Listed below are the net spin moment per atom and density of states at the Fermi level of 6 crystals that contain cobalt. All values were calculated with r2SCAN in the unnamed plane-wave code. All crystal structures were relaxed beforehand with PBEsol.

| crystal | net moment per atom (μB) | DOS at the Fermi level (states/eV per atom) |
|---|---|---|
| Mn4Co4CN (P4/mmm) | 1.88 | 0.714 |
| Fe4Co4CN (P4/mmm) | 1.68 | 0.701 |
| CoRh (Amm2) | 1.41 | 0.920 |
| CdCo3O4 (Pm) | 1.13 | 0.055 |
| CoCu4Ru (P4/mmm) | 0.73 | 0.647 |
| Pr2TiCoO6 (Fm-3m) | 0.50 | 1.804 |

The net spin moment per atom is largest for Mn4Co4CN (1.88 μB) and smallest for Pr2TiCoO6 (0.50 μB). For these crystals, density of states at the Fermi level and net spin moment per atom are not clearly related.